### Calculated longitudinal speed of sound, formation energy, volume per atom and elastic constant C33 of crystals of space group R-3m

Here 20 crystals of space group R-3m are compared by their longitudinal speed of sound, formation energy, volume per atom and elastic constant C33, each value calculated with PET-OMat-S+D3(BJ) as implemented in UPET 0.3.1.

| crystal | longitudinal speed of sound (km/s) | formation energy (eV/atom) | volume per atom (Å³) | C33 (GPa) |
|---|---|---|---|---|
| CsPt2Te3 | 2.32 | -0.54 | 32.1 | 21.99 |
| Cs2BrCl | 2.39 | -2.13 | 45.2 | 16.21 |
| P2Se3 | 3.65 | 0.03 | 20.5 | 39.01 |
| SrMgSe2 | 4.58 | -1.66 | 24.7 | 93.12 |
| MgPbN2 | 5.49 | 0.06 | 12.4 | 258.76 |
| Y2In3N5 | 6.21 | -0.72 | 13.4 | 280.34 |
| YInN2 | 6.43 | -0.92 | 13.5 | 293.38 |
| Hf3Si3N8 | 6.46 | -1.21 | 10.7 | 457.34 |
| MgSnN2 | 7.16 | -0.49 | 11.2 | 326.10 |
| Sc4C3 | 7.28 | -0.38 | 15.7 | 179.31 |
| Sc3In2N5 | 7.45 | -1.20 | 11.8 | 339.08 |
| AlP | 7.62 | -0.30 | 20.8 | 168.00 |
| Zr3Si3N8 | 7.70 | -1.13 | 10.9 | 430.57 |
| Sc2AlInN4 | 8.12 | -1.30 | 10.8 | 417.17 |
| MgZrN2 | 8.26 | -1.58 | 11.3 | 339.48 |
| MgGeN2 | 8.37 | -0.56 | 9.4 | 435.13 |
| Sc2Al2InN5 | 8.75 | -1.31 | 10.3 | 448.82 |
| Ti3Si3N8 | 9.52 | -1.16 | 9.6 | 467.53 |
| Si3Ge3N8 | 10.02 | -0.70 | 9.1 | 630.68 |
| BP | 11.05 | -0.37 | 11.5 | 400.72 |

Of all entries, Si3Ge3N8 shows the highest elastic constant C33 (630.68 GPa), while Cs2BrCl shows the lowest (16.21 GPa). If the rows are compared pairwise, the one with the larger volume per atom usually has the lower elastic constant C33. Compare YInN2 with MgPbN2. With 13.5 Å³ against 12.4 Å³, YInN2 has the larger volume per atom, and still its elastic constant C33 is higher: 293.38 GPa against 258.76 GPa. Likewise, compare Hf3Si3N8 with MgGeN2. The volume per atom of Hf3Si3N8 is larger (10.7 Å³ versus 9.4 Å³), and still its elastic constant C33 of 457.34 GPa is higher than that of MgGeN2, which is 435.13 GPa.